# Crystals that contain strontium: band gaps

Here are band gaps for 9 crystals that contain strontium. None of these are measured. They were calculated with HSE06 in the unnamed plane-wave code. These calculations start from structures relaxed with LDA. Mean atomic mass comes from the formula alone. No calculation is needed.

| crystal | structure | band gap (eV) | mean atomic mass (u) |
|---|---|---|---|
| SrCaHf4Sn2O12 | I4/mmm | 3.941 | 63.55 |
| SrTiSnPbO6 | Pmm2 | 4.139 | 55.74 |
| BaSr2Zn3O6 | C2 | 4.036 | 50.39 |
| BaSrTiSnO6 | Pmm2 | 4.746 | 48.75 |
| SrCaTiSnO6 | Pmm2 | 4.949 | 39.03 |
| SrCaTi4Sn2O12 | I4/mmm | 2.391 | 37.43 |
| SrTiO3 | cubic perovskite | 3.422 | 36.70 |
| SrCaZrTiO6 | I-4 | 4.561 | 36.28 |
| SrCaZrTiO6 | P-42c | 4.439 | 36.28 |

The band gap ranges from 2.391 eV for SrCaTi4Sn2O12 to 4.949 eV for SrCaTiSnO6. Is mean atomic mass related to band gap in this table? Not in any clear way.